The volume per atom and density given here for 14 crystals that contain mercury are computed values. They come from PBE calculations carried out with Quantum ESPRESSO. The column for mean atomic mass needs no calculation. The formula of each crystal determines it.

```
crystal,mean atomic mass (u),volume per atom (Å³),density (g/cm³)
Cs2HgPdI3Cl3 (Fmm2),105.99,39.243,4.5
LiCuHgI4 (P222),111.24,36.445,5.1
Cd2Hg2Te3Se (Pmm2),135.97,35.047,6.4
Hg3Te2Se (P3m1),155.99,34.917,7.4
BeHg3Te4 (P-43m),140.15,32.824,7.1
HgSe (zinc blende),139.78,30.724,7.6
CdHg5Se6 (Pm),132.43,30.603,7.2
Cs2HgO2 (I4/mmm),99.68,29.920,5.5
Hg4Se3S (P-43m),133.92,29.755,7.5
Cd3Hg3Se2S4 (P3m1),102.10,27.785,6.1
HgS (wurtzite),116.33,27.001,7.2
Zn3HgSe4 (P-43m),89.08,25.184,5.9
HgSn3S4 (R-3m),85.62,24.065,5.9
Mg2Zn3Hg3S8 (P3m1),68.94,23.328,4.9
```

- The density of HgSe is the highest in this set, at 7.6 g/cm³. At the other end, Cs2HgPdI3Cl3 has a density of 4.5 g/cm³.
- There is a tendency for mean atomic mass and density to move in the same direction. Crystals with a higher mean atomic mass mostly show a higher density.
- An example against the trend is Cs2HgPdI3Cl3. Its mean atomic mass of 105.99 u exceeds the 85.62 u of HgSn3S4. Its density of 4.5 g/cm³ is nonetheless lower than that of HgSn3S4, which is 5.9 g/cm³.
- The volume per atom is 39.243 Å³ in Cs2HgPdI3Cl3 and 24.065 Å³ in HgSn3S4. This explains why Cs2HgPdI3Cl3 is the less dense of the two despite its heavier atoms. Density is the ratio of mean atomic mass to volume per atom, and the volume term dominates here.
- BeHg3Te4 and Hg4Se3S form another exception. The mean atomic mass of BeHg3Te4 (140.15 u) is higher than that of Hg4Se3S (133.92 u). The density of BeHg3Te4 (7.1 g/cm³) is, however, lower than that of Hg4Se3S (7.5 g/cm³).
- BeHg3Te4 has heavier atoms than Hg4Se3S but is still the less dense crystal. This follows entirely from the room its atoms take up. The volume per atom of BeHg3Te4 is 32.824 Å³, while that of Hg4Se3S is 29.755 Å³.
- Averaged over the 7 crystals that contain selenium, the density is 6.9 g/cm³. Averaged over the rest, it is 5.7 g/cm³.

The volumes in this study come from PBE, which usually overestimates them slightly. The densities are therefore expected to be slightly too low.